Listed here are 7 crystals that contain palladium together with their elastic constants C11, which were obtained from PBE calculations in VASP. As for the mean atomic mass, it is fixed by the formula and does not depend on the calculations.

| crystal | C11 (GPa) | mean atomic mass (u) |
|---|---|---|
| Cd3Pd (Cu3Au type) | 96 | 111 |
| CdPd (CsCl type) | 107 | 109 |
| Pd2TeSe (P-6m2) | 125 | 105 |
| ZrTiPd2Sn2 (P-4m2) | 193 | 98 |
| ScInPd2 (Heusler) | 145 | 93 |
| LiMgPd2 (Heusler) | 112 | 61 |
| BePd (CsCl type) | 240 | 58 |

Moving to entries with a higher elastic constant C11, one usually finds that the mean atomic mass is lower. An exception is ZrTiPd2Sn2: its elastic constant C11 (193 GPa) is higher than that of LiMgPd2 (112 GPa), yet its mean atomic mass, 98 u, is higher than that of LiMgPd2 (61 u). Across the table, the elastic constant C11 ranges from 96 GPa for Cd3Pd to 240 GPa for BePd.